This table gives calculated values of the mean nearest-neighbour distance, elastic constant C33 and Debye temperature for 16 crystals of space group P3m1 that contain sulfur. The calculations used SevenNet-0 and were carried out in SevenNet 0.13.0.

```
crystal     mean nearest-neighbour distance (Å)  C33 (GPa)  elastic Debye temperature (K)
Be3HgS4                                   2.139        155                            351
Be7HgTe2S6                                2.154        139                            327
ZnBeS2                                    2.182        155                            422
HfTiSO                                    2.304        277                            331
MnCd2NiS4                                 2.374         97                            207
MgZn2CdS4                                 2.400        102                            292
NaNiCuS2                                  2.400         56                            257
Zn2Cd2SeS3                                2.440        103                            226
Zn2Hg2SeS3                                2.450         96                            183
ZnHg2S3                                   2.473         92                            179
Mg3Se2S                                   2.530         89                            280
MgCdSeS                                   2.559         80                            210
Cd5HgSe2S4                                2.595         75                            180
Cd7HgTe2S6                                2.607         72                            170
Hg2SeS                                    2.631         69                            131
Hg3TeSeS                                  2.679         62                            115
```

Of all the entries, ZnBeS2 shows the highest Debye temperature (422 K), while Hg3TeSeS shows the lowest Debye temperature (115 K). The table shows a tendency for the mean nearest-neighbour distance to decrease as the Debye temperature increases, such that crystals with a higher Debye temperature mostly have a smaller mean nearest-neighbour distance. One deviation concerns Mg3Se2S and MnCd2NiS4. The Debye temperature is higher for Mg3Se2S, at 280 K against 207 K, but the mean nearest-neighbour distance of Mg3Se2S, 2.530 Å, is larger than that of MnCd2NiS4, 2.374 Å. A comparison of averages gives a mean Debye temperature of 367 K for the 3 crystals that contain beryllium, against 212 K for all other entries.